# On the density of states near the Fermi level, density and lattice parameter a of crystals with the cubic Laves structure

We calculated the density of states near the Fermi level, density and lattice parameter a of 15 crystals with the cubic Laves structure with PBEsol, running VASP 6.6.1, and the values are set out in the table below.

```json
[
  {"crystal": "ScFe2", "DOS within 0.2 eV of the Fermi level (states/eV per atom)": 0.7, "density (g/cm³)": 6.50, "a (Å)": 6.840},
  {"crystal": "ZrMn2", "DOS within 0.2 eV of the Fermi level (states/eV per atom)": 1.1, "density (g/cm³)": 8.04, "a (Å)": 6.925},
  {"crystal": "LuFe2", "DOS within 0.2 eV of the Fermi level (states/eV per atom)": 0.9, "density (g/cm³)": 11.05, "a (Å)": 7.011},
  {"crystal": "GdCo2", "DOS within 0.2 eV of the Fermi level (states/eV per atom)": 1.4, "density (g/cm³)": 10.56, "a (Å)": 7.021},
  {"crystal": "GdMn2", "DOS within 0.2 eV of the Fermi level (states/eV per atom)": 1.6, "density (g/cm³)": 9.70, "a (Å)": 7.151},
  {"crystal": "ZrV2", "DOS within 0.2 eV of the Fermi level (states/eV per atom)": 1.9, "density (g/cm³)": 6.71, "a (Å)": 7.257},
  {"crystal": "ZrIr2", "DOS within 0.2 eV of the Fermi level (states/eV per atom)": 0.9, "density (g/cm³)": 15.91, "a (Å)": 7.350},
  {"crystal": "TiW2", "DOS within 0.2 eV of the Fermi level (states/eV per atom)": 0.4, "density (g/cm³)": 13.59, "a (Å)": 7.406},
  {"crystal": "HfMo2", "DOS within 0.2 eV of the Fermi level (states/eV per atom)": 0.5, "density (g/cm³)": 11.71, "a (Å)": 7.490},
  {"crystal": "SrIr2", "DOS within 0.2 eV of the Fermi level (states/eV per atom)": 1.0, "density (g/cm³)": 14.02, "a (Å)": 7.648},
  {"crystal": "ZrNb2", "DOS within 0.2 eV of the Fermi level (states/eV per atom)": 1.8, "density (g/cm³)": 7.86, "a (Å)": 7.764},
  {"crystal": "ZrTa2", "DOS within 0.2 eV of the Fermi level (states/eV per atom)": 1.9, "density (g/cm³)": 12.75, "a (Å)": 7.786},
  {"crystal": "Li2Y", "DOS within 0.2 eV of the Fermi level (states/eV per atom)": 0.9, "density (g/cm³)": 2.48, "a (Å)": 8.201},
  {"crystal": "NaCd2", "DOS within 0.2 eV of the Fermi level (states/eV per atom)": 0.3, "density (g/cm³)": 5.76, "a (Å)": 8.300},
  {"crystal": "CaIn2", "DOS within 0.2 eV of the Fermi level (states/eV per atom)": 0.5, "density (g/cm³)": 5.68, "a (Å)": 8.575}
]
```

Across these crystals, the lattice parameter a did not follow the density in any recognisable way. The lattice parameter a increased step by step along the series ZrV2 7.257 Å, ZrNb2 7.764 Å, ZrTa2 7.786 Å, in which one element moved down its group and nothing else changed. The lattice parameter a ranged from 6.840 Å for ScFe2 to 8.575 Å for CaIn2.